## Computed density and volume per atom for a set of crystals that contain phosphorus

The following table reports calculated density and volume per atom for 10 crystals that contain phosphorus, obtained with optB88-vdW in SIESTA 5.4.2. Unlike the other columns, the mean atomic mass does not result from the calculations and is obtained from the formula alone.

\begin{tabular}{lrrrr}
\hline
crystal & structure & density (g/cm³) & volume per atom (Å³) & mean atomic mass (u) \\
\hline
NbRuP & half-Heusler & 7.4 & 16.81 & 75 \\
Zn3Sb2P4 & P-43m & 4.2 & 24.87 & 63 \\
InBPN & P3m1 & 4.9 & 14.42 & 43 \\
CaCdPF & P4/nmm & 4.5 & 18.60 & 51 \\
B6AsP5 & Cm & 3.3 & 12.48 & 25 \\
Ni2P2Se3S3 & R3 & 4.2 & 20.50 & 51 \\
CdPSe3 & R-3 & 5.1 & 24.89 & 76 \\
BP & P6\_3/mmc & 2.1 & 16.37 & 21 \\
Ga4SbP3 & P-43m & 4.4 & 23.42 & 62 \\
GaInAsP & I-4m2 & 4.7 & 25.58 & 73 \\
\hline
\end{tabular}

- The volume per atom and the mean atomic mass are positively correlated: where the volume per atom is larger, the mean atomic mass is usually higher too.
- Comparing Ga4SbP3 and NbRuP shows a deviation from this behaviour, since Ga4SbP3 combines a larger volume per atom (23.42 Å³ against 16.81 Å³) with a mean atomic mass that is lower (62 u against 75 u).
- The 3 crystals that contain boron have a mean volume per atom of 14.42 Å³, compared with 22.10 Å³ for the remaining crystals.
- The largest volume per atom in the table belongs to GaInAsP (25.58 Å³) and the smallest volume per atom to B6AsP5 (12.48 Å³).

Whether all of these crystals can actually be made is not something these calculations can show, and some are known only on paper.